**Films that contain palladium: calculated surface energy and mean nearest-neighbour distance**

Listed below are surface energy and mean nearest-neighbour distance for 12 films that contain palladium. None of the values is measured, since all come from PET-OMat-S calculations in UPET.

| crystal | crystal structure | film | surface energy (J/m²) | mean nearest-neighbour distance (Å) |
|---|---|---|---|---|
| Rb2PdC2(11-20) | P-3m1 | 8.2 Å | 0.29 | 2.1164 |
| PdBi2(100) | I4/mmm | 8.4 Å | 0.45 | 2.8838 |
| Li2AlPd(110) | F-43m | 8.6 Å | 0.90 | 2.5504 |
| Co3NiPd2O6(100) | C2/m | 21.4 Å | 0.92 | 1.9196 |
| LiPd(11-20) | WC type | 5.5 Å | 1.12 | 2.6157 |
| Au2Pd(001) | Cmcm | 4.1 Å | 1.14 | 2.8040 |
| TiAlPdAs(100) | Pmn2_1 | 9.0 Å | 1.15 | 2.4907 |
| ZrPd7As2(100) | I4/mmm | 4.0 Å | 1.19 | 2.5338 |
| CoPdO2(11-20) | R-3m | 8.6 Å | 1.24 | 1.9237 |
| Mn2PdPt(110) | Pmmm | 8.9 Å | 1.27 | 2.6568 |
| Ni4PdPt2(11-20) | R3m | 4.0 Å | 1.97 | 2.4487 |
| Ni5Pd(100) | C2/m | 18.6 Å | 2.12 | 2.4830 |

The table shows no clear relation between the surface energy and the mean nearest-neighbour distance.